Calculations with HSE06 in VASP 6.6.1 gave the maximum atomic spin moment and maximum gap near the Fermi level shown here for 12 point defects in crystals that contain gallium. All structures had been relaxed with r2SCAN before these calculations.

| crystal | crystal structure | defect | max. spin moment of an atom (μB) | max. gap near the Fermi level (eV) |
|---|---|---|---|---|
| AlGaB4N6 | Pm | B vacancy (site 3 of 4), cell of 23 atoms | 0.53 | 1.4 |
| Al5GaN6 | P31m | C-doped, cell of 36 atoms | 0.32 | 4.0 |
| CrGaO3 | R3c | 25% Ge | 3.24 | 3.9 |
| Al2GaN3 | P-3m1 | N interstitial, cell of 25 atoms | 0.23 | 3.3 |
| MgScGaO4 | R3m | Sc vacancy, cell of 27 atoms | 0.66 | 2.5 |
| GaSe | – | Ga-on-Se antisite, sheet, cell of 36 atoms | 0.18 | 1.0 |
| GaBN2 | P3m1 | B vacancy, cell of 35 atoms | 0.53 | 2.8 |
| ScAl2GaN4 | Pm | N vacancy (next to 1 Al, 2 Ga and 1 Sc), cell of 31 atoms | 0.17 | 1.5 |
| GaN | wurtzite | 5.56% Au | 0.54 | 1.2 |
| ScGaN2 | R-3m | Ga vacancy, cell of 27 atoms | 0.31 | 2.1 |
| GaCuSe2 | I-42d | 25% Mo | 0.83 | 0.6 |
| Sr6GaN5 | P6_3/mcm | C-doped, cell of 24 atoms | 0.35 | 1.1 |

A relation between maximum gap near the Fermi level and maximum atomic spin moment cannot be made out from these values. The N vacancy in ScAl2GaN4 has the smallest maximum atomic spin moment in the table, at 0.17 μB. The largest maximum atomic spin moment, 3.24 μB, is found for CrGaO3 with 25% Ge.